# Sheets that contain tellurium: effective hole mass and band gap

Listed below are the effective hole mass and band gap of 7 sheets that contain tellurium. All values were calculated with PBEsol using GPAW 26.7.0 with local orbitals. The calculations were based on structures previously relaxed with r2SCAN.

```
crystal      hole mass (mₑ)  band gap (eV)
GaBi2SbTe6              0.4           0.39
BiAs3Te3Se3             0.4           0.49
BiSb3Te3Se3             0.6           0.53
ScGeBiTe4               0.5           0.90
ScBi2SbTe6              1.0           0.96
Bi2Te3                  0.9           1.04
Sc3BiTe3Se3             0.3           1.10
```

No clear relation between the effective hole mass and the band gap is seen in this table. ScBi2SbTe6 has the largest effective hole mass of the table, 1.0 mₑ, and Sc3BiTe3Se3 the smallest, 0.3 mₑ.